None of the values below were measured. The volume per atom, formation energy and density of states near the Fermi level of these 10 crystals that contain niobium were calculated with PBE in the unnamed code. Mean atomic mass comes straight from the formula rather than from the calculations.

```
crystal      structure  volume per atom (Å³)  formation energy (eV/atom)  mean atomic mass (u)  DOS within 0.2 eV of the Fermi level (states/eV per atom)
Zr2NbO6          P-3m1                 10.92                      −2.976                  41.3                                                        0.7
HfNbN2           P-6m2                 11.23                      −1.336                  74.9                                                        0.3
SrNb2PbO6       P4/mmm                 13.51                      −2.403                  57.7                                                        0.3
TiNb3N4           Imm2                 10.66                      −1.197                  47.8                                                        0.4
NbCr3C4           Pmmm                  9.41                      −0.017                  37.1                                                        0.8
Nb2V2WMo          C2/m                 16.34                      −0.062                  94.6                                                        0.5
TaNb2C3          P-6m2                 11.63                      −0.213                  67.1                                                        0.8
Zr2Nb2Si3Ge         Pm                 16.91                      −0.689                  65.6                                                        0.5
ZrNbO4          P4/mmm                 10.79                      −2.797                  41.4                                                        0.8
Sr2NbPbO6         P4mm                 16.05                      −2.278                  57.1                                                        0.2
```

As a rule, mean atomic mass and volume per atom rise together in this table. Not every pair fits. With a mean atomic mass of 74.9 u, HfNbN2 is ahead of Sr2NbPbO6 at 57.1 u, but its volume per atom of 11.23 Å³ is smaller than the 16.05 Å³ of Sr2NbPbO6. Looking at volume per atom alone, Zr2Nb2Si3Ge leads with 16.91 Å³, and NbCr3C4 trails with 9.41 Å³. One known tendency of PBE is to give slightly larger volumes than measured, and hence slightly low densities.